**Calculated effective hole mass, volume per atom and minimum direct gap for crystals of space group P-6m2 that contain oxygen**

We calculated the effective hole mass, volume per atom and minimum direct gap of 8 crystals of space group P-6m2 that contain oxygen with PBE, using GPAW. The results are shown in the table below. The mean atomic mass is given for reference. It follows from the formula and is not something the calculations produce.

```
crystal,hole mass (mₑ),volume per atom (Å³),mean atomic mass (u),minimum direct gap (eV)
SrCaO2,0.828,15.76,39.9,3.18
BaCaO2,0.913,17.60,52.4,2.92
CsCa4AsO3,1.978,25.87,46.2,1.84
RbCa4AsO3,2.092,25.08,41.0,1.73
CaPbO2,0.757,16.11,69.8,1.71
KCa4AsO3,2.184,24.54,35.8,1.60
Na2SrSnO4,2.913,16.49,39.5,1.17
NaCa4AsO3,2.411,23.76,34.0,1.03
```

As a rule, crystals with a larger minimum direct gap have a smaller effective hole mass, though the rule does not hold in every case. BaCaO2 does not follow this pattern. Its minimum direct gap of 2.92 eV is larger than the 1.71 eV of CaPbO2, yet its effective hole mass, 0.913 mₑ, is larger than that of CaPbO2 (0.757 mₑ).